Volume per atom, formation energy and density of crystals that contain indium, computed values

The volume per atom, formation energy and density of the 12 crystals that contain indium in the following table are calculated values, obtained with PBE as implemented in Quantum ESPRESSO. Unlike the other columns, the mean atomic mass is derived from the formula rather than calculated.

| crystal | mean atomic mass (u) | volume per atom (Å³) | formation energy (eV/atom) | density (g/cm³) |
|---|---|---|---|---|
| Li3InB (Pm-3m) | 29.29 | 16.326 | 0.34 | 2.98 |
| AlGa2In3Sb6 (P31m) | 103.45 | 33.117 | -0.11 | 5.19 |
| In3SbP2 (P3m1) | 88.03 | 29.534 | -0.15 | 4.95 |
| Ga2In4As4PN (C222) | 78.62 | 24.444 | -0.15 | 5.34 |
| In5As2P3 (R3m) | 81.69 | 27.641 | -0.23 | 4.91 |
| Al2Ga2InAs4P (Cm) | 63.89 | 24.079 | -0.38 | 4.41 |
| GaInSe3 (R-3) | 84.29 | 24.450 | -0.42 | 5.72 |
| In2CuAgS4 (I-4) | 66.16 | 23.436 | -0.46 | 4.69 |
| InAlN2 (Pna2_1) | 42.45 | 13.058 | -0.64 | 5.40 |
| InCoO3 (P6_3/mmc) | 44.35 | 11.387 | -1.18 | 6.47 |
| Y2Sc2AlInN6 (C2) | 41.13 | 12.470 | -1.24 | 5.48 |
| YSc6InN8 (C2/m) | 36.59 | 12.113 | -1.57 | 5.02 |

Of all the crystals in the table, AlGa2In3Sb6 shows the largest volume per atom (33.117 Å³) and InCoO3 the smallest (11.387 Å³). There is a general tendency for the mean atomic mass to be higher in crystals whose volume per atom is larger. This is not without exceptions. Li3InB, whose volume per atom of 16.326 Å³ is larger than that of InCoO3 (11.387 Å³), has a mean atomic mass of 29.29 u, which is lower than the 44.35 u of InCoO3. Taken separately, the 4 crystals that contain gallium average 26.523 Å³ in volume per atom, and the rest average 18.246 Å³. Volumes from PBE tend to come out slightly larger than measured ones, which makes the densities slightly too low.